Below are minimum direct gap and mean nearest-neighbour distance of 8 single layers, calculated with optB88-vdW using SIESTA 5.4.2.

```json
[
  {"crystal": "SnSeS", "minimum direct gap (eV)": 1.3, "mean nearest-neighbour distance (Å)": 2.6867},
  {"crystal": "ZrSeS", "minimum direct gap (eV)": 1.2, "mean nearest-neighbour distance (Å)": 2.6215},
  {"crystal": "GaTe", "minimum direct gap (eV)": 1.7, "mean nearest-neighbour distance (Å)": 2.6021},
  {"crystal": "GaSe", "minimum direct gap (eV)": 1.8, "mean nearest-neighbour distance (Å)": 2.4995},
  {"crystal": "Pt2SnS6", "minimum direct gap (eV)": 1.9, "mean nearest-neighbour distance (Å)": 2.4516},
  {"crystal": "AlS", "minimum direct gap (eV)": 2.8, "mean nearest-neighbour distance (Å)": 2.3515},
  {"crystal": "GaInO2", "minimum direct gap (eV)": 1.4, "mean nearest-neighbour distance (Å)": 2.0669},
  {"crystal": "BN", "minimum direct gap (eV)": 4.6, "mean nearest-neighbour distance (Å)": 1.4610}
]
```

SnSeS tops the table in mean nearest-neighbour distance with 2.6867 Å, while BN sits at the bottom with 1.4610 Å. The mean nearest-neighbour distance and the minimum direct gap tend to move in opposite directions: larger mean nearest-neighbour distance, smaller minimum direct gap. An exception: GaSe has a larger mean nearest-neighbour distance than GaInO2 (2.4995 Å, 2.0669 Å), and still its minimum direct gap is larger (1.8 eV, 1.4 eV).